**A table of volume per atom, maximum zone-centre phonon frequency without LO shift and density for crystals of space group I4/mmm**

Each row of the table is one of 9 crystals of space group I4/mmm, and the columns give the volume per atom, maximum zone-centre phonon frequency without LO shift and density. These numbers were not measured but calculated, with SevenNet-0 in SevenNet 0.13.0.

```
crystal   volume per atom (Å³)  max. phonon at Γ, no LO shift (cm⁻¹)  density (g/cm³)
ZrV2N3                   10.06                                   525              6.5
ThOs2Si2                 17.58                                   342             12.6
NbSi2                    15.01                                   261              5.5
HgPb2F6                  16.77                                   384              8.0
Hf2Nb3N5                 11.38                                   586             10.3
Nd2PdO4                  14.58                                   707              7.5
Ti4CN2                   11.02                                   787              5.0
BaMnBiP                  27.79                                   232              6.5
MgTi2O4                  10.56                                   846              4.1
```

There is a tendency in the table: where the volume per atom is larger, the maximum zone-centre phonon frequency without LO shift is usually lower. It is a tendency, not a strict law, so some crystals may not follow it. One exception is given by Nd2PdO4 and ZrV2N3, with values of volume per atom of 14.58 Å³ and 10.06 Å³ and values of maximum zone-centre phonon frequency without LO shift of 707 cm⁻¹ and 525 cm⁻¹. Here the crystal with the larger volume per atom, Nd2PdO4, has the higher maximum zone-centre phonon frequency without LO shift. Among these crystals, the maximum zone-centre phonon frequency without LO shift is highest for MgTi2O4, where it reaches 846 cm⁻¹. It is lowest for BaMnBiP, at 232 cm⁻¹.